# Crystals of four elements, mean nearest-neighbour distance, degree of spin polarisation near the Fermi level and net spin moment per atom from calculation

The table lists the mean nearest-neighbour distance, degree of spin polarisation near the Fermi level and net spin moment per atom of 10 crystals of four elements, calculated with PBE in Quantum ESPRESSO 7.5. Mean atomic masses are derived from the formulae and do not result from the calculations.

| crystal | structure | mean nearest-neighbour distance (Å) | degree of spin polarisation (%) | mean atomic mass (u) | net moment per atom (μB) |
|---|---|---|---|---|---|
| ZnCoNiSn | P4mm | 2.60 | 5.6 | 75.43 | 0.19 |
| MnNi3Pt3Ru | P4mm | 2.59 | 14.5 | 114.67 | 0.96 |
| FeCoNiPd | Pmmm | 2.57 | 61.5 | 69.97 | 1.40 |
| NaLiMn2S4 | Pm | 2.31 | 100.0 | 33.51 | 1.00 |
| Ba2MnCoO6 | P4/mmm | 2.10 | 29.3 | 48.45 | 0.60 |
| Mn2Ni3Pd3N2 | P4mm | 2.10 | 44.7 | 63.32 | 1.01 |
| Ta2Cr3CN4 | P3m1 | 2.09 | 30.7 | 58.59 | 0.07 |
| Y2TiAlO6 | Fm-3m | 2.03 | 56.0 | 34.87 | 0.07 |
| CoCuGe2O6 | R3 | 1.92 | 100.0 | 36.37 | 0.40 |
| FeNiSi2O6 | R-3 | 1.70 | 100.0 | 26.67 | 0.60 |

- In most cases the mean nearest-neighbour distance is larger where the mean atomic mass is higher.
- For Ta2Cr3CN4 and NaLiMn2S4 the trend does not hold: Ta2Cr3CN4 has the higher mean atomic mass (58.59 u, 33.51 u for NaLiMn2S4), and its mean nearest-neighbour distance of 2.09 Å is smaller than the 2.31 Å of NaLiMn2S4.
- The mean nearest-neighbour distance ranges from 1.70 Å for FeNiSi2O6 to 2.60 Å for ZnCoNiSn.